### Point defects in crystals that contain iron: maximum atomic spin moment and density of states near the Fermi level

Values of maximum atomic spin moment and density of states near the Fermi level for 9 point defects in crystals that contain iron are given below. They were calculated with the unnamed plane-wave code at the r2SCAN level. Relaxation of the structures was done earlier with PBE, not with the method used here.

```
crystal    crystal structure                               defect  max. spin moment of an atom (μB)  DOS within 0.4 eV of the Fermi level (states/eV per atom)
FeB                     Pnma                             12.5% Co                               2.0                                                       0.60
HfFe2            cubic Laves           Cu-doped, cell of 24 atoms                               2.4                                                       0.59
TaFe2               P6_3/mmc           Nb-doped, cell of 36 atoms                               2.4                                                       0.90
Fe3Ge             Cu3Au type  Ge-on-Fe antisite, cell of 32 atoms                               2.7                                                       0.51
Fe3Co4Ni5               Pmmm                               20% Ga                               3.0                                                       0.66
FeSb3                   Im-3  Fe-on-Sb antisite, cell of 32 atoms                               3.2                                                       0.55
FePd                    R-3m  Fe-on-Pd antisite, cell of 32 atoms                               3.3                                                       0.81
MnFe2Co                 P2/m                             12.5% Ni                               3.3                                                       0.58
MnFePd6                Fm-3m         Fe vacancy, cell of 31 atoms                               4.2                                                       0.73
```

In this table the maximum atomic spin moment and the density of states near the Fermi level show no clear relation. Nb-doped TaFe2 and the Ge-on-Fe antisite in Fe3Ge mark the two ends of the density of states near the Fermi level range. The value is 0.90 states/eV per atom for Nb-doped TaFe2 and 0.51 states/eV per atom for the Ge-on-Fe antisite in Fe3Ge.